Below are calculated densities of states near the Fermi level for 7 crystals of space group Cmcm. The calculations used LDA and ran in Quantum ESPRESSO 7.5. A separate method, PBEsol, was used earlier to relax the crystal structures. The mean atomic mass is not a calculated result. It follows directly from each formula.

```
crystal  mean atomic mass (u)  DOS within 0.2 eV of the Fermi level (states/eV per atom)
ZrSi2                   49.13                                                      0.225
NbB                     51.86                                                      0.237
GaSb                    95.74                                                      0.356
LiSb2                   83.49                                                      0.367
CaBi2                  152.68                                                      0.383
Ta3GeN                 125.90                                                      0.444
V3GeN                   47.89                                                      0.774
```

V3GeN has the highest density of states near the Fermi level in the table, at 0.774 states/eV per atom. ZrSi2 has the lowest, at 0.225 states/eV per atom. In this set, the density of states near the Fermi level does not track the mean atomic mass. The two seem unrelated.